Films that contain bromine: ionisation energy, electron affinity and band gap

Values of ionisation energy, electron affinity and band gap for 7 films that contain bromine are given below. They were computed with GPAW using PBEsol.

```json
[
  {"crystal": "Rb2Ag5Br7(110)", "crystal structure": "–", "film": "14 Å, Rb at the surface", "ionisation energy (eV)": 2.0, "electron affinity (eV)": 1.13, "band gap (eV)": 0.84},
  {"crystal": "Cs2ScCoBr6(10-10)", "crystal structure": "P-3m1", "film": "13.1 Å", "ionisation energy (eV)": 3.3, "electron affinity (eV)": 2.40, "band gap (eV)": 0.87},
  {"crystal": "SrCaPBr(110)", "crystal structure": "–", "film": "9 Å, Ca at the surface", "ionisation energy (eV)": 3.3, "electron affinity (eV)": 2.78, "band gap (eV)": 0.56},
  {"crystal": "LiCuBrCl(11-20)", "crystal structure": "P3m1", "film": "9.7 Å", "ionisation energy (eV)": 5.2, "electron affinity (eV)": 3.08, "band gap (eV)": 2.11},
  {"crystal": "Rb2SnBr6(111)", "crystal structure": "Fm-3m", "film": "12.3 Å", "ionisation energy (eV)": 6.3, "electron affinity (eV)": 4.91, "band gap (eV)": 1.41},
  {"crystal": "Cs2SnI4Br2(110)", "crystal structure": "Imm2", "film": "19.8 Å", "ionisation energy (eV)": 5.7, "electron affinity (eV)": 5.24, "band gap (eV)": 0.43},
  {"crystal": "CsAuBr3(100)", "crystal structure": "I4/mmm", "film": "11.5 Å", "ionisation energy (eV)": 6.1, "electron affinity (eV)": 5.41, "band gap (eV)": 0.73}
]
```

- Electron affinity: maximum 5.41 eV for CsAuBr3(100), minimum 1.13 eV for Rb2Ag5Br7(110).
- Crystals with a higher ionisation energy tend to have a larger electron affinity.
- One exception: ionisation energy is 6.3 eV for Rb2SnBr6(111) and 5.7 eV for Cs2SnI4Br2(110), while electron affinity is 4.91 eV for Rb2SnBr6(111) and 5.24 eV for Cs2SnI4Br2(110), so the electron affinity of Rb2SnBr6(111) is smaller despite its higher ionisation energy.
- For the 3 entries that contain caesium, the mean electron affinity is 4.35 eV. It is 2.98 eV for all other entries.